We calculated electron affinity and minimum direct gap for 14 films with (10-10) faces. The method was PBEsol, and the program was Quantum ESPRESSO 7.5.

```
crystal	crystal structure	film	electron affinity (eV)	minimum direct gap (eV)
AlN(10-10)	–	8 Å, Al at the surface	3.125	2.66
Ge(10-10)	P6_3/mmc	3.5 Å, H-capped	3.408	1.40
MgTe(10-10)	wurtzite	15.8 Å	3.458	2.41
Rb2LiRhCl6(10-10)	P-3m1	6.0 Å	3.498	1.67
SiGe(10-10)	wurtzite	6.8 Å, H-capped	3.543	0.99
Ga5InAs6(10-10)	P31m	12.1 Å	3.962	1.12
GaAs(10-10)	wurtzite	10.4 Å	3.969	0.95
Mg4CdO5(10-10)	–	14 Å, Cd at the surface	4.000	1.51
AlGaCu2O4(10-10)	P-3m1	10.1 Å	4.035	1.48
Zn4Se3S(10-10)	–	14 Å, S at the surface	4.095	1.67
Al2InN3(10-10)	–	8 Å, In at the surface	4.286	0.53
Ga2InN3(10-10)	–	8 Å, In at the surface	4.523	0.29
HgSe(10-10)	P3_121	6.1 Å	4.561	0.76
CdHgS2(10-10)	P6_3mc	10.8 Å	4.990	0.62
```

- For the minimum direct gap, Ga2InN3(10-10) marks the low end of the table and AlN(10-10) the high end.
- Crystals with a larger minimum direct gap mostly have a smaller electron affinity.
- Zn4Se3S(10-10) and SiGe(10-10) go against the tendency. The minimum direct gap is larger for Zn4Se3S(10-10), at 1.67 eV against 0.99 eV. Its electron affinity is still larger, at 4.095 eV against 3.543 eV.
- The mean minimum direct gap is 0.65 eV among the 3 crystals that contain indium. It is 1.47 eV among the others.